For 14 crystals that contain germanium, the table lists minimum direct gaps as calculated at the vdW-DF-C09 level in SIESTA 5.4.2. Structural relaxation was done separately, with PBEsol, before these runs. The mean atomic mass is not a calculated result but follows directly from the formula.

| crystal | minimum direct gap (eV) | mean atomic mass (u) |
|---|---|---|
| AlCuGeSe4 (I-4) | 1.0 | 68 |
| YTaGe2O6 (Fm-3m) | 1.3 | 51 |
| ZnGeSn2O6 (R3) | 2.2 | 47 |
| Mg2GeSnO6 (R3) | 3.3 | 34 |
| SiGeO4 (P2_1) | 4.1 | 27 |
| Si4GeSnN8 (P1) | 3.1 | 30 |
| MgCdGe2O4 (R3m) | 1.3 | 43 |
| Si2GeN4 (P2_1/m) | 3.8 | 26 |
| LuTaGe2O6 (Fm-3m) | 1.2 | 60 |
| Si3Ge (P-3m1) | 0.7 | 39 |
| ZnGeN2 (R-3m) | 1.0 | 42 |
| Si6Ge7Sn (C2) | 1.0 | 57 |
| TaAlGe2O6 (Fm-3m) | 2.0 | 45 |
| Si5GeN8 (I-4) | 3.8 | 23 |

On the whole, the minimum direct gap falls as the mean atomic mass rises, though not for every pair. The tendency does not hold for YTaGe2O6 and Si3Ge. Although YTaGe2O6 has the higher mean atomic mass, 51 u compared with 39 u, its minimum direct gap of 1.3 eV is larger than the 0.7 eV of Si3Ge. I find the largest value of minimum direct gap for SiGeO4, 4.1 eV, and the smallest for Si3Ge, 0.7 eV.